## Computed band gaps of crystals that contain zirconium

Using the unnamed code at the r2SCAN+D3(BJ)-ATM level, we obtain the band gaps of 9 crystals that contain zirconium, listed in the table. The crystal structures stem from an earlier relaxation with PBE. The column for the mean atomic mass follows from each formula and needs no calculation.

```
crystal      structure  band gap (eV)  mean atomic mass (u)
ZrSi2N4             Pm           2.48                  29.1
ZrHfTi2O8        P-4m2           2.75                  41.1
Zr2NbO6          P-3m1           0.00                  41.3
Zr2HfTiO8         Pmm2           2.65                  44.7
Zr3HfO8          P-4m2           4.66                  48.3
Ba4CaZr5O15       Cmmm           3.69                  51.4
ZrSn2N4             Pm           1.01                  55.0
ZrHf2N4             Pm           2.57                  72.0
ZrHf3N2             Cc           0.00                 109.1
```

We find no clear connection between the mean atomic mass and the band gap here. Close values of the mean atomic mass (41.1 u for ZrHfTi2O8, 41.3 u for Zr2NbO6) do not bring close values of the band gap, which are 2.75 eV and 0.00 eV.